Density of states near the Fermi level and volume per atom of crystals that contain copper

Each row is one of 18 crystals that contain copper. The columns give the density of states near the Fermi level and volume per atom. These were calculated in VASP with optPBE-vdW.

```
crystal           DOS within 0.2 eV of the Fermi level (states/eV per atom)  volume per atom (Å³)
SrCuO2 (P4/mmm)                                                        0.19                 13.69
BaCuGe3 (I4mm)                                                         0.26                 22.08
Cu2Pd (I4/mmm)                                                         0.27                 13.31
InCu2Au (P4/mmm)                                                       0.28                 16.18
Cu3Sn (Pmmn)                                                           0.28                 14.92
Al3Cu2 (P-3m1)                                                         0.30                 15.15
BaCuSn3 (I4mm)                                                         0.30                 27.96
Cu2Ag (I4/mmm)                                                         0.31                 14.20
Cu2Pt (I4/mmm)                                                         0.38                 13.42
BaGa3Cu (I4mm)                                                         0.43                 22.27
BaAl3Cu (I4mm)                                                         0.45                 22.44
CuAuO2 (R-3m)                                                          0.52                 14.88
Al3NiCuRu (P3m1)                                                       0.52                 13.12
TiCuW (P4/nmm)                                                         0.53                 14.97
TiCuMo (P4/nmm)                                                        0.55                 14.86
NiCu2 (I4/mmm)                                                         0.69                 11.68
TiNbCu (P4/nmm)                                                        0.93                 15.80
TiTaCu (P4/nmm)                                                        0.97                 15.88
```

The density of states near the Fermi level ranges from 0.19 states/eV per atom for SrCuO2 to 0.97 states/eV per atom for TiTaCu. No clear tendency connects the density of states near the Fermi level with the volume per atom in these crystals. Among the crystals, 4 contain titanium. On average, their density of states near the Fermi level is 0.74 states/eV per atom. The remaining crystals average 0.37 states/eV per atom.